The following table collects the change in volume per atom and distance to the site's neighbours for 10 point defects in crystals that contain sulfur. Every entry comes from a calculation with r2SCAN in the unnamed code.

```
crystal,crystal structure,defect,change in volume (%),mean distance to neighbours (Å)
SnS,Pnma,"Rh-doped, cell of 32 atoms",-2.75,2.4303
CuInS2,I-42d,"Ni-doped, cell of 40 atoms",-2.06,2.2610
CaLa2S4,I-42d,"P-doped, cell of 28 atoms",0.28,3.1218
Sn4Te2SeS5,Cm,16.7% I,0.33,3.1833
In2S3,R-3c,"I-doped, cell of 30 atoms",4.60,3.1480
HgS,zinc blende,12.5% Pb,4.10,2.7775
K2MnS2,Ibam,12.5% As,1.60,2.4798
Cu2SnS3,Cc,5.56% P,-0.18,2.3563
Zn6Se5S,P3m1,"N-doped, cell of 48 atoms",-1.97,1.9838
Y2CdS4,spinel,"Tl-doped, cell of 28 atoms",1.63,2.7011
```

The largest distance to the site's neighbours in the table belongs to Sn4Te2SeS5 with 16.7% I (3.1833 Å). The smallest belongs to N-doped Zn6Se5S (1.9838 Å). Comparing the columns, crystals with a larger distance to the site's neighbours mostly have a larger change in volume per atom as well. Compare Sn4Te2SeS5 with 16.7% I and HgS with 12.5% Pb. Sn4Te2SeS5 with 16.7% I has the larger distance to the site's neighbours, 3.1833 Å against 2.7775 Å. But its change in volume per atom, 0.33 %, is smaller than the 4.10 % of HgS with 12.5% Pb. A useful pair to look at is P-doped CaLa2S4 and I-doped In2S3. With a distance to the site's neighbours of 3.1218 Å and 3.1480 Å they are close, yet the change in volume per atom is 0.28 % for P-doped CaLa2S4 and 4.60 % for I-doped In2S3.